Below you will find formation energy, mean nearest-neighbour distance and density of 14 crystals that contain titanium. The numbers come from vdW-DF-C09 calculations run in SIESTA 5.4.2. The average atomic mass needs no calculation of this kind, since the formula fixes it.

```
crystal              formation energy (eV/atom)  mean nearest-neighbour distance (Å)  density (g/cm³)  mean atomic mass (u)
Ti4NbW2MoSi8 (Amm2)                      -0.405                               2.5903            6.845                 60.79
Ba2TiPbO6 (Fm-3m)                        -2.751                               2.1765            7.305                 62.57
TiC (rock salt)                          -1.030                               2.1540            4.974                 29.94
HfTiMoN3 (Imm2)                          -1.739                               2.1435            9.749                 60.72
Ba2ZrTiO6 (P4mm)                         -3.623                               2.1418            6.143                 50.97
Sr2HfTiO6 (Fm-3m)                        -3.609                               2.1371            6.435                 49.76
Ti3NbN4 (Pm-3m)                          -2.098                               2.1351            6.239                 36.57
Mg2HfTiO6 (Fm-3m)                        -2.841                               2.0979            5.061                 37.10
Sr2ZrTiO6 (P4mm)                         -3.599                               2.0949            5.211                 41.03
Ti3CrN4 (Pm-3m)                          -1.955                               2.0947            5.683                 31.45
Sr2HfTiO6 (C2/m)                         -3.654                               2.0872            6.506                 49.76
La3TiAl2O9 (P4/mmm)                      -3.609                               2.0579            6.489                 44.17
Sc3TiAl2O9 (P4/mmm)                      -3.162                               1.9596            4.158                 25.38
MgTiO3 (P4mm)                            -3.019                               1.8913            3.307                 24.03
```

- The highest density in the table belongs to HfTiMoN3, at 9.749 g/cm³, and the lowest to MgTiO3, at 3.307 g/cm³.
- Sorting by density mostly sorts by mean atomic mass as well: crystals with a higher density generally show a higher mean atomic mass.
- Compare La3TiAl2O9 with Ba2ZrTiO6: La3TiAl2O9 has the higher density, 6.489 g/cm³ against 6.143 g/cm³, and still its mean atomic mass is lower, 44.17 u against 50.97 u.
- Ba2ZrTiO6 has the heavier atoms, but La3TiAl2O9 is still denser. The atoms of Ba2ZrTiO6 each take up 13.779 Å³, while those of La3TiAl2O9 take up 11.302 Å³.
- Crystals that contain nitrogen (3 of them) average 7.224 g/cm³ in density, compared with 5.676 g/cm³ for the remainder.